Crystals that contain oxygen: mean nearest-neighbour distance, minimum direct gap and effective electron mass

What follows is a table of mean nearest-neighbour distance, minimum direct gap and effective electron mass for 19 crystals that contain oxygen, all of it calculated with PBEsol in VASP 6.6.1.

| crystal | structure | mean nearest-neighbour distance (Å) | minimum direct gap (eV) | electron mass (mₑ) |
|---|---|---|---|---|
| BPO4 | P1 | 1.4611 | 5.5 | 0.809 |
| NaYSi2O6 | P4/mmm | 1.9103 | 5.0 | 0.411 |
| Lu2ScAlO6 | R-3 | 1.9802 | 4.2 | 0.534 |
| Sc2Si2O7 | Fd-3m | 1.8455 | 3.9 | 1.712 |
| LuGaO3 | R-3c | 2.0027 | 3.8 | 0.370 |
| Ca2HfSnO6 | Fm-3m | 2.1859 | 3.7 | 0.358 |
| Mg2Sc2AlGaO8 | Pm | 1.9436 | 3.7 | 0.438 |
| Ba3ZrHfO7 | I4mm | 2.2488 | 3.3 | 0.516 |
| LuAlO3 | P-3m1 | 2.0645 | 3.1 | 0.358 |
| LuSbO3 | R-3 | 2.0903 | 3.0 | 0.609 |
| TaBi2SbO8 | Cm | 2.0190 | 2.9 | 0.979 |
| LaNbO4 | Cmmm | 2.0444 | 2.4 | 0.767 |
| ScNbO4 | P2_1/c | 1.9848 | 2.4 | 0.744 |
| SrTi2SnO6 | Amm2 | 1.9794 | 1.9 | 0.773 |
| TaNbP2O8 | Pm | 1.8026 | 1.8 | 1.759 |
| SnSeO4 | Cmmm | 2.0462 | 1.5 | 0.432 |
| Mg3Cd2O5 | I-4m2 | 2.0450 | 0.9 | 0.242 |
| Ca2MgCd2HgO6 | Cm | 2.1768 | 0.8 | 0.273 |
| NaCu7O4 | P2/m | 1.8595 | 0.7 | 1.878 |

The largest minimum direct gap in the table belongs to BPO4, at 5.5 eV, and the smallest to NaCu7O4, at 0.7 eV. Here the minimum direct gap and the mean nearest-neighbour distance appear to go their own ways. Splitting the table in two, I get a mean minimum direct gap of 1.8 eV for the 3 crystals that contain magnesium and of 3.1 eV for the rest.

Calculations like these cannot tell us whether all of these crystals can actually be made, and some of them exist only on paper.